The following table gives Poisson's ratio and elastic constant C13 for 11 crystals that contain oxygen. Each value is a calculated one. The method is PBEsol, and the program is the unnamed code.

```
crystal,structure,Poisson's ratio,C13 (GPa)
Sc2AsO,R-3m,0.2689,89.87
AlInAu2O4,R-3m,0.3663,119.80
Ba3Zr2PbO9,P-3m1,0.2619,98.10
Y2O3,R-3c,0.3081,94.70
Ba3Lu2O6,I4/mmm,0.3146,61.53
ScAuO2,R-3m,0.3666,118.46
GaCuO2,R-3m,0.3341,108.12
Ba3Y2O6,I4/mmm,0.3260,60.37
ZrAl2PbO6,P4/mmm,0.2405,121.20
La2MnNiO6,R-3,0.3518,131.11
SrTi2SnO6,P4/mmm,0.2666,116.15
```

The Poisson's ratio and the elastic constant C13 show no clear relation in this table. We can split the table in two. The 3 crystals that contain barium average 73.33 GPa in elastic constant C13. The others average 112.43 GPa.